Films with (110) faces: electron affinity, minimum direct gap and ionisation energy

Consider 8 films with (110) faces. For each of them, electron affinity, minimum direct gap and ionisation energy were calculated with HSE06@PBE, using GPAW, and the results are collected in the table. Before these calculations, all structures were relaxed with a different method, PBE.

| crystal | crystal structure | film | electron affinity (eV) | minimum direct gap (eV) | ionisation energy (eV) |
|---|---|---|---|---|---|
| LiNO2(110) | Imm2 | 13.9 Å | 3.545 | 4.039 | 7.6 |
| Li5H2I3(110) | – | 11 Å, H at the surface | 1.208 | 3.491 | 4.7 |
| InAgS2(110) | I-42d | 6.3 Å | 4.185 | 2.463 | 6.6 |
| LiGaO2(110) | P4/mmm | 6.4 Å | 4.933 | 2.402 | 6.9 |
| PtSnSe4(110) | Imma | 10.9 Å | 5.123 | 0.937 | 6.0 |
| LiInTe2(110) | I-42d | 6.9 Å | 3.584 | 2.384 | 6.0 |
| K2SiF6(110) | Fm-3m | 8.8 Å | 1.366 | 8.762 | 10.1 |
| Al2O3(110) | C2/m | 8.6 Å | 2.873 | 5.008 | 7.8 |

At the top of the range stands PtSnSe4(110), with an electron affinity of 5.123 eV. At the bottom stands Li5H2I3(110), with 1.208 eV. Next, set electron affinity against minimum direct gap. On the whole, the crystals with a larger electron affinity are those with a smaller minimum direct gap. Al2O3(110) runs against this trend. Its electron affinity is larger than that of Li5H2I3(110) (2.873 eV against 1.208 eV), yet its minimum direct gap is larger (5.008 eV against 3.491 eV).